Data for crystals of space group I4/mmm: calculated formation energy, minimum optical phonon frequency and mean nearest-neighbour distance

Listed here are 6 crystals of space group I4/mmm with their formation energy, minimum optical phonon frequency and mean nearest-neighbour distance. These are calculated values, obtained with PET-OMat-S in UPET, not measurements.

\begin{tabular}{lrrr}
\hline
crystal & formation energy (eV/atom) & min. optical phonon at Γ (cm⁻¹) & mean nearest-neighbour distance (Å) \\
\hline
TiNb2N3 & -1.21 & 96.49 & 2.132 \\
KCu2Se2 & -0.54 & 58.28 & 2.668 \\
Cd6SnSe7 & -0.47 & 25.74 & 2.851 \\
InCuAu2 & -0.09 & 55.75 & 2.879 \\
Zn4CBr4 & -0.02 & -111.02 & 2.506 \\
Ti8Cr & 0.07 & -76.01 & 2.690 \\
\hline
\end{tabular}

Of the crystals listed, Ti8Cr has the highest formation energy, at 0.07 eV/atom, and TiNb2N3 has the lowest formation energy, at -1.21 eV/atom. Broadly, the minimum optical phonon frequency moves against the formation energy: a higher formation energy mostly goes with a lower minimum optical phonon frequency. InCuAu2 and Cd6SnSe7 show an exception. The formation energy is higher for InCuAu2 (-0.09 eV/atom, against -0.47 eV/atom for Cd6SnSe7), yet the minimum optical phonon frequency of InCuAu2 is higher: 55.75 cm⁻¹ against 25.74 cm⁻¹.

The frequencies in this table follow the common convention that imaginary values are printed with a minus sign. Whenever one appears, the structure it belongs to is not stable in this form.